# Calculated surface energy and density of states near the Fermi level across films with (10-10) faces

This table gathers 9 films with (10-10) faces and gives the surface energy and density of states near the Fermi level of each, as PBEsol predicts them in VASP.

```
crystal          crystal structure    film  surface energy (J/m²)  DOS within 0.2 eV of the Fermi level (states/eV per atom)
NiRu(10-10)                   R-3m   3.7 Å                   2.98                                                        2.0
HfGaCo(10-10)                P-62m   6.0 Å                   2.46                                                        1.1
AuS(10-10)                wurtzite   6.6 Å                   0.23                                                        0.8
Al2Ru(10-10)             CdI2 type   4.9 Å                   1.70                                                        0.6
Pb(10-10)                      hcp  17.9 Å                   0.38                                                        0.6
ZrReSi(10-10)                P-62m  12.0 Å                   3.01                                                        0.5
CoNiSi4(10-10)                R-3m   6.5 Å                   2.03                                                        0.5
Al3NiCu2(10-10)              P-3m1   3.6 Å                   1.71                                                        0.5
Al3Pt2(10-10)                P-3m1   7.3 Å                   2.07                                                        0.3
```

NiRu(10-10) has the highest density of states near the Fermi level in the table, 2.0 states/eV per atom, while Al3Pt2(10-10) has the lowest, 0.3 states/eV per atom. The densities of states near the Fermi level scatter without a clear trend when we order the crystals by surface energy.